# Computed density of states near the Fermi level, maximum atomic spin moment and degree of spin polarisation near the Fermi level of crystals that contain selenium

Using VASP with r2SCAN+rVV10, we calculated the density of states near the Fermi level, maximum atomic spin moment and degree of spin polarisation near the Fermi level of 9 crystals that contain selenium. Here are the numbers. Before these calculations, all structures were relaxed with PBEsol. The mean atomic mass column is derived from the formula alone and is not part of the computed results.

```json
[
  {"crystal": "Fe3Se4 (C2/m)", "DOS within 0.2 eV of the Fermi level (states/eV per atom)": 0.52, "max. spin moment of an atom (μB)": 1.708, "mean atomic mass (u)": 69, "degree of spin polarisation (%)": 16.0},
  {"crystal": "NbVSe4 (Cmmm)", "DOS within 0.2 eV of the Fermi level (states/eV per atom)": 0.52, "max. spin moment of an atom (μB)": 1.530, "mean atomic mass (u)": 77, "degree of spin polarisation (%)": 55.5},
  {"crystal": "Co3Sn2TeSe (R3m)", "DOS within 0.2 eV of the Fermi level (states/eV per atom)": 0.45, "max. spin moment of an atom (μB)": 1.287, "mean atomic mass (u)": 89, "degree of spin polarisation (%)": 25.4},
  {"crystal": "La2AlFeSe6 (Fm-3m)", "DOS within 0.2 eV of the Fermi level (states/eV per atom)": 0.55, "max. spin moment of an atom (μB)": 3.244, "mean atomic mass (u)": 83, "degree of spin polarisation (%)": 34.7},
  {"crystal": "Sr2FeMoSe6 (Fm-3m)", "DOS within 0.2 eV of the Fermi level (states/eV per atom)": 0.70, "max. spin moment of an atom (μB)": 3.382, "mean atomic mass (u)": 80, "degree of spin polarisation (%)": 9.6},
  {"crystal": "Li2CrSe2 (P-4m2)", "DOS within 0.2 eV of the Fermi level (states/eV per atom)": 0.39, "max. spin moment of an atom (μB)": 3.769, "mean atomic mass (u)": 45, "degree of spin polarisation (%)": 100.0},
  {"crystal": "Li2VSe2 (P-4m2)", "DOS within 0.2 eV of the Fermi level (states/eV per atom)": 0.28, "max. spin moment of an atom (μB)": 2.575, "mean atomic mass (u)": 45, "degree of spin polarisation (%)": 99.8},
  {"crystal": "VSeO (Pmn2_1)", "DOS within 0.2 eV of the Fermi level (states/eV per atom)": 0.50, "max. spin moment of an atom (μB)": 1.555, "mean atomic mass (u)": 49, "degree of spin polarisation (%)": 63.4},
  {"crystal": "BaFe2Se4 (I4/m)", "DOS within 0.2 eV of the Fermi level (states/eV per atom)": 0.37, "max. spin moment of an atom (μB)": 2.644, "mean atomic mass (u)": 81, "degree of spin polarisation (%)": 82.8}
]
```

The highest density of states near the Fermi level in the table belongs to Sr2FeMoSe6 (0.70 states/eV per atom), and the lowest to Li2VSe2 (0.28 states/eV per atom). There is a tendency for a higher density of states near the Fermi level to come with a lower degree of spin polarisation near the Fermi level, with some exceptions.

One exception is NbVSe4 compared with Co3Sn2TeSe: NbVSe4 has the higher density of states near the Fermi level of the two (0.52 states/eV per atom against 0.45 states/eV per atom), yet its degree of spin polarisation near the Fermi level is higher (55.5 % against 25.4 %). Among the 4 crystals that contain iron, the mean density of states near the Fermi level comes to 0.54 states/eV per atom. The other crystals reach a mean of 0.43 states/eV per atom.